Each row of the table belongs to one of 12 crystals that contain cobalt and shows its density and volume per atom, as VASP calculates them with AM05.

| crystal | density (g/cm³) | volume per atom (Å³) |
|---|---|---|
| Sc3CoCu2 (P-3m1) | 5.6 | 15.90 |
| TiCo2Mo (Cmmm) | 8.7 | 12.44 |
| Zr3Co3Si2Ge (P-6) | 7.4 | 14.53 |
| ThGa4Co (Cmcm) | 9.2 | 17.20 |
| Ti3Co3SiGe2 (P-6) | 7.0 | 13.04 |
| V6CoNi (Pm-3) | 7.2 | 12.16 |
| CoPt (CsCl type) | 16.2 | 12.98 |
| LaCoO3 (cubic perovskite) | 7.6 | 10.79 |
| NbCo2Mo (Cmmm) | 9.8 | 12.93 |
| CoPdO2 (R-3m) | 8.1 | 10.05 |
| Ta3Co3Si2Ge (P-6) | 11.8 | 13.22 |
| CoPd (P4/mmm) | 10.9 | 12.62 |

Knowing the volume per atom of a crystal in this table tells us little about its density. The mean atomic mass divided by the volume per atom determines the density. Expressed in u and Å³, this ratio becomes g/cm³ after multiplication by 1.6605.